### Results for crystals that contain boron: mean nearest-neighbour distance and formation energy

The table lists the mean nearest-neighbour distance and formation energy of 15 crystals that contain boron, calculated with MACE-MPA-0 in MACE. Mean atomic masses are taken from the chemical formula, not calculated.

| crystal | structure | mean nearest-neighbour distance (Å) | formation energy (eV/atom) | mean atomic mass (u) |
|---|---|---|---|---|
| AlBSb2 | R3m | 2.39 | 0.274 | 70.33 |
| FeNiB2 | Cm | 1.95 | −0.291 | 34.04 |
| LuCo4B | P6/mmm | 2.24 | −0.335 | 70.25 |
| Ni2BC | Pbcm | 1.81 | 0.180 | 35.05 |
| AlInB2O6 | R-3 | 1.52 | −2.546 | 25.94 |
| SiB4 | R-3m | 1.84 | 0.178 | 14.27 |
| Sc2PbB2Se7 | R32 | 2.18 | −0.627 | 72.63 |
| InGeB4 | Pmmm | 2.07 | 0.532 | 38.45 |
| BN | NiAs type | 1.75 | 0.362 | 12.41 |
| GdGa3B3 | R3m | 1.95 | 0.149 | 56.98 |
| CoB | NiAs type | 1.95 | −0.256 | 34.87 |
| GaBAsN | P3m1 | 1.83 | −0.198 | 42.37 |
| LiBTe2 | R3m | 2.34 | 0.038 | 68.24 |
| AlCu2BC2 | P-6m2 | 2.02 | 0.799 | 31.48 |
| ScGa2BN4 | P3m1 | 1.83 | −0.639 | 31.41 |

AlCu2BC2 has the highest formation energy in the table (0.799 eV/atom), and AlInB2O6 has the lowest formation energy (−2.546 eV/atom). In this set, knowing the mean nearest-neighbour distance gives no useful indication of the formation energy.